Below are the minimum optical phonon frequency and band gap of 8 crystals of three elements. None of these numbers are measured. They come from r2SCAN calculations done in VASP.

```
crystal	structure	min. optical phonon at Γ (cm⁻¹)	band gap (eV)
KCaF3	cubic perovskite	-39.3	7.1
GeCO4	F-43m	-253.6	3.9
BaSrO2	P4/mmm	-52.8	2.6
LaTiO3	cubic perovskite	73.9	0.0
NbAg3S4	P-43m	42.5	1.9
ScAlAu	half-Heusler	176.1	0.0
GaCd3N	Pm-3m	-42.5	0.0
CoPtSi4	P4/mmm	136.0	0.0
```

The highest minimum optical phonon frequency in the table belongs to ScAlAu (176.1 cm⁻¹), and the lowest to GeCO4 (-253.6 cm⁻¹). On the whole, the minimum optical phonon frequency goes down as the band gap goes up: where the band gap is larger, the minimum optical phonon frequency is usually lower. KCaF3 and BaSrO2 are a case where the trend breaks. Although KCaF3 has the larger band gap, at 7.1 eV versus 2.6 eV, its minimum optical phonon frequency is higher, at -39.3 cm⁻¹ versus -52.8 cm⁻¹. A similar case is NbAg3S4 against GaCd3N. The band gap of NbAg3S4 is larger (1.9 eV versus 0.0 eV), but its minimum optical phonon frequency of 42.5 cm⁻¹ is higher than the -42.5 cm⁻¹ of GaCd3N. If you see a negative number among the phonon frequencies, read it as an imaginary frequency. That tells you the structure is not stable as it stands.